### Density of states near the Fermi level, change in volume per atom and distance to the site's neighbours of point defects in crystals that contain tin

The table below lists the density of states near the Fermi level, change in volume per atom and distance to the site's neighbours of 13 point defects in crystals that contain tin. All values were calculated with r2SCAN using VASP 6.6.1.

| crystal | crystal structure | defect | DOS within 0.4 eV of the Fermi level (states/eV per atom) | change in volume (%) | mean distance to neighbours (Å) |
|---|---|---|---|---|---|
| Ge5Sn3 | P-43m | 8.33% C | 0.066 | −4.879 | 2.1006 |
| GeSn | wurtzite | Ga-doped, cell of 36 atoms | 0.102 | −1.456 | 2.4865 |
| Si3Ge2SnC2 | Pm | 25% P | 0.139 | 6.773 | 2.3856 |
| Si3Ge4Sn3C2 | Pmm2 | 12.5% As | 0.151 | 0.444 | 2.5208 |
| Ge3Sn | R3m | 16.7% P | 0.164 | −1.005 | 2.4543 |
| SiGeSn | P3m1 | 25% Ga | 0.174 | −3.723 | 2.4821 |
| Cu3Sn | P6_3/mmc | 16.7% Pb | 0.252 | 1.227 | 2.8078 |
| CdSnB4 | Pmmm | 12.5% As | 0.257 | 1.080 | 2.7362 |
| Ca2GeSn | Amm2 | 12.5% In | 0.361 | 0.176 | 2.7636 |
| NiCu3Ag2Sn2 | Amm2 | 25% Bi | 0.363 | 2.884 | 2.9283 |
| Sn | diamond | 12.5% Al | 0.372 | −4.174 | 2.6996 |
| In2AuSn2 | C222 | 25% As | 0.389 | −2.704 | 2.8026 |
| Ti2Sn | P6_3/mmc | 25% Sb | 0.909 | −0.145 | 2.9251 |

There is a tendency in the table for the distance to the site's neighbours to be larger where the density of states near the Fermi level is higher. We should not read too much into this tendency. For Sn with 12.5% Al the density of states near the Fermi level is 0.372 states/eV per atom and for Cu3Sn with 16.7% Pb it is 0.252 states/eV per atom, so Sn with 12.5% Al has the higher density of states near the Fermi level. Its distance to the site's neighbours, however, is smaller, at 2.6996 Å against 2.8078 Å. Of all the crystals listed, Ti2Sn with 25% Sb has the highest density of states near the Fermi level, at 0.909 states/eV per atom. The lowest density of states near the Fermi level belongs to Ge5Sn3 with 8.33% C, at 0.066 states/eV per atom. On average, the density of states near the Fermi level is 0.165 states/eV per atom for the 7 crystals that contain germanium and 0.424 states/eV per atom for the rest.